## A table of density, mean nearest-neighbour distance and effective electron mass for crystals of space group P4/nmm

This table lists the density, mean nearest-neighbour distance and effective electron mass of 9 crystals of space group P4/nmm. The values were calculated with r2SCAN in VASP 6.6.1.

```
crystal   density (g/cm³)  mean nearest-neighbour distance (Å)  electron mass (mₑ)
NaMnBi              6.063                                2.998                1.00
PbBrCl              5.934                                2.909                0.54
ZrSO                5.595                                2.381                0.43
LaMgScO4            5.291                                2.026                0.75
BaBrF               5.142                                2.917                0.52
RbMgBi              4.911                                3.258                0.10
MgCuP               4.410                                2.483                0.47
CsCuCl2             4.017                                2.638                0.34
NaSrP               2.389                                2.810                0.17
```

Among these crystals, the density is highest for NaMnBi, with 6.063 g/cm³. It is lowest for NaSrP, with 2.389 g/cm³. Most crystals with a larger effective electron mass also show a higher density. This does not have to hold for every pair. Comparing BaBrF and ZrSO shows an exception. The effective electron mass is larger for BaBrF (0.52 mₑ) than for ZrSO (0.43 mₑ). The density, however, is lower for BaBrF (5.142 g/cm³) than for ZrSO (5.595 g/cm³).